A table of elastic constant C12 and elastic constant C33 for crystals that contain carbon

I ran PET-OMAD-S calculations in UPET 0.3.1 for 9 crystals that contain carbon, and the table below gives the elastic constant C12 and elastic constant C33 that came out of them.

\begin{tabular}{lrr}
\hline
crystal & C12 (GPa) & C33 (GPa) \\
\hline
TaVC2 (P-6) & 210.3 & 578 \\
TaNbWC3 (P3m1) & 199.7 & 426 \\
ZrTiCN (P4/mmm) & 179.2 & 477 \\
TaC (WC type) & 149.7 & 617 \\
Zr3C2 (R-3c) & 128.0 & 300 \\
SiC (P6\_3mc) & 113.5 & 524 \\
Nb5Al2C3 (R-3m) & 87.2 & 301 \\
Sc2CS (P3m1) & 69.1 & 122 \\
SnPbC2 (P-4m2) & 39.6 & 169 \\
\hline
\end{tabular}

No crystal in the table has an elastic constant C33 above that of TaC, which is 617 GPa, or below that of Sc2CS, which is 122 GPa. The elastic constant C12 follows the elastic constant C33 fairly well, in the sense that crystals whose elastic constant C33 is higher mostly have a higher elastic constant C12 too. An example that does not follow the pattern is TaC, whose elastic constant C33 of 617 GPa exceeds the 426 GPa of TaNbWC3, while the elastic constant C12 of TaC (149.7 GPa) is lower than that of TaNbWC3 (199.7 GPa). The 3 crystals that contain tantalum have a mean elastic constant C33 of 540 GPa, while the others average 316 GPa.